**Calculated minimum direct gap and formation energy of crystals that contain aluminium**

Below are 8 crystals that contain aluminium. Their minimum direct gap and formation energy come from rSCAN calculations run in GPAW.

```
crystal             minimum direct gap (eV)  formation energy (eV/atom)
AlSb (zinc blende)                    2.026                       -0.29
AlGaSe2 (I4/mcm)                      0.377                       -0.69
Al2AsP (R3m)                          2.618                       -0.70
Al2AsP (Cm)                           2.073                       -0.71
AlN (WC type)                         2.246                       -0.75
SrAl2B2Se7 (R32)                      2.285                       -0.75
ScAlCu2O4 (P-3m1)                     2.507                       -2.36
TaAlO4 (P-4m2)                        3.513                       -2.99
```

The formation energy and the minimum direct gap tend to run against each other. A higher formation energy usually comes with a smaller minimum direct gap. Compare Al2AsP (R3m) and AlN: the formation energy is -0.70 eV/atom for Al2AsP (R3m) and -0.75 eV/atom for AlN, while the minimum direct gap is 2.618 eV and 2.246 eV. So here the higher formation energy goes with the larger minimum direct gap. A similar formation energy does not mean a similar minimum direct gap: AlGaSe2 and Al2AsP (R3m) have formation energies of -0.69 eV/atom and -0.70 eV/atom but minimum direct gaps of 0.377 eV and 2.618 eV.